**Crystals of space group P4/mmm: density and minimum direct gap**

This table holds calculated density and minimum direct gap for 14 crystals of space group P4/mmm. The method is PBEsol, and the program is SIESTA.

```json
[
  {"crystal": "Na2ClF", "density (g/cm³)": 2.3, "minimum direct gap (eV)": 5.17},
  {"crystal": "Cs3RbIBrCl2", "density (g/cm³)": 3.5, "minimum direct gap (eV)": 4.29},
  {"crystal": "AlH2F", "density (g/cm³)": 1.9, "minimum direct gap (eV)": 3.51},
  {"crystal": "Mg3ZnO4", "density (g/cm³)": 4.4, "minimum direct gap (eV)": 3.46},
  {"crystal": "BaZr2SnO6", "density (g/cm³)": 6.2, "minimum direct gap (eV)": 3.06},
  {"crystal": "ScHF2", "density (g/cm³)": 2.2, "minimum direct gap (eV)": 2.86},
  {"crystal": "TaO2F", "density (g/cm³)": 6.4, "minimum direct gap (eV)": 2.44},
  {"crystal": "Rb2CdPbCl6", "density (g/cm³)": 3.7, "minimum direct gap (eV)": 2.26},
  {"crystal": "TaBrO2", "density (g/cm³)": 6.3, "minimum direct gap (eV)": 1.98},
  {"crystal": "Ba2TaAlO6", "density (g/cm³)": 7.5, "minimum direct gap (eV)": 1.25},
  {"crystal": "ZrSn2PbO6", "density (g/cm³)": 7.1, "minimum direct gap (eV)": 1.18},
  {"crystal": "TaAlSn2O6", "density (g/cm³)": 7.5, "minimum direct gap (eV)": 1.03},
  {"crystal": "NbAlPb2O6", "density (g/cm³)": 8.6, "minimum direct gap (eV)": 0.76},
  {"crystal": "CsCd4As3", "density (g/cm³)": 6.3, "minimum direct gap (eV)": 0.19}
]
```

By and large, the crystals with the higher density are those with the smaller minimum direct gap. Against this tendency, the density of Ba2TaAlO6 exceeds that of CsCd4As3 (7.5 g/cm³ against 6.3 g/cm³), while its minimum direct gap is larger: 1.25 eV against 0.19 eV. Na2ClF likewise runs against the trend. Its density of 2.3 g/cm³ is higher than the 1.9 g/cm³ of AlH2F, while its minimum direct gap of 5.17 eV is larger than the 3.51 eV of AlH2F. Density barely separates BaZr2SnO6 from CsCd4As3 (6.2 g/cm³, 6.3 g/cm³). Minimum direct gap does: 3.06 eV against 0.19 eV. For the 8 crystals that contain oxygen, the mean density comes to 6.8 g/cm³. The remaining crystals give 3.3 g/cm³. The highest density belongs to NbAlPb2O6 (8.6 g/cm³), the lowest to AlH2F (1.9 g/cm³). Some of these crystals exist only on paper, and calculations like these do not show which can be made.